### Calculated densities of states near the Fermi level of crystals of space group Cm

Below are 9 crystals of space group Cm with their densities of states near the Fermi level. The values come from calculations with LDA, run in Quantum ESPRESSO. Relaxation of the structures was done earlier, with rev-vdW-DF2. Note on the mean atomic mass: it is taken from the formula. It was not calculated.

```
crystal       mean atomic mass (u)  DOS within 0.2 eV of the Fermi level (states/eV per atom)
Mg2CuGeO4                       31                                                        0.3
CrFeCl4                         42                                                        0.7
CrFeBr4                         71                                                        0.9
Cd2Si2As3Br3                    75                                                        0.2
CdPbS2                          96                                                        0.1
ReMoSe4                        100                                                        0.4
CrFeI4                         103                                                        1.2
TiWTe4                         124                                                        0.7
ReWTe4                         147                                                        0.4
```

The density of states near the Fermi level is highest for CrFeI4 (1.2 states/eV per atom) and lowest for CdPbS2 (0.1 states/eV per atom). In this table, the density of states near the Fermi level does not follow the mean atomic mass in any clear way. Consider CrFeCl4 0.7 states/eV per atom, CrFeBr4 0.9 states/eV per atom, CrFeI4 1.2 states/eV per atom. One element goes down a group from each crystal to the next. The density of states near the Fermi level rises every time. Split the table into the 3 crystals that contain iron and the rest. The mean density of states near the Fermi level is 0.9 states/eV per atom for the first group and 0.3 states/eV per atom for the second.